Listed here are 9 zinc-doped crystals with their change in volume per atom and distance to the site's neighbours. The values come from calculations with PBEsol, run in VASP.

\begin{tabular}{lrrrr}
\hline
crystal & crystal structure & defect & change in volume (\%) & mean distance to neighbours (Å) \\
\hline
InMo3Te3 & P6\_3/m & Zn-doped, cell of 28 atoms & -1.38 & 3.44 \\
LiH & R-3m & Zn-doped, −2.4\% biaxial strain in the (111) plane, cell of 54 atoms & -0.09 & 1.85 \\
Ga5InP6 & Pmm2 & Zn-doped, cell of 24 atoms & -0.34 & 2.34 \\
Al5SbAs2P2 & R3m & Zn-doped, cell of 30 atoms & -0.70 & 2.42 \\
Na4Ag4Te2SeS & I4mm & Zn-doped, cell of 24 atoms & 2.39 & 3.00 \\
Cd2SnO4 & Pbam & Zn-doped, cell of 28 atoms & -1.80 & 2.22 \\
Al10WMo & P312 & Zn-doped, cell of 48 atoms & -0.16 & 2.76 \\
AlGaAg2Te4 & I-4 & Zn-doped, cell of 32 atoms & -0.49 & 2.62 \\
AlBN2 & P3m1 & Zn-doped, −1\% biaxial strain in the (0001) plane, cell of 36 atoms & 1.38 & 1.97 \\
\hline
\end{tabular}

Between Zn-doped Cd2SnO4, at -1.80 %, and Zn-doped Na4Ag4Te2SeS, at 2.39 %, lie all other changes in volume per atom of the table. Sorting the table by distance to the site's neighbours does not bring the changes in volume per atom into any clear order.